The following table gives the maximum zone-centre phonon frequency without LO shift and lattice parameter a for 6 crystals of space group Pm-3m that contain silicon. These values come from r2SCAN calculations carried out in the unnamed code.

```
crystal   max. phonon at Γ, no LO shift (cm⁻¹)   a (Å)
NbSi3N4                                  519.7  4.3119
CoPd3Si8                                 397.4  5.6348
Pd3RuSi8                                 383.7  5.7080
Pd3PtSi8                                 376.6  5.7698
TiPd3Si8                                 375.7  5.8221
NiPd3Si8                                 375.5  5.6787
```

A larger lattice parameter a is, in most cases, accompanied by a lower maximum zone-centre phonon frequency without LO shift. The trend does not hold for Pd3PtSi8 and NiPd3Si8. Although the lattice parameter a of Pd3PtSi8 is larger (5.7698 Å compared with 5.6787 Å), its maximum zone-centre phonon frequency without LO shift is higher, at 376.6 cm⁻¹ against 375.5 cm⁻¹. The lattice parameter a spans from 4.3119 Å for NbSi3N4 to 5.8221 Å for TiPd3Si8.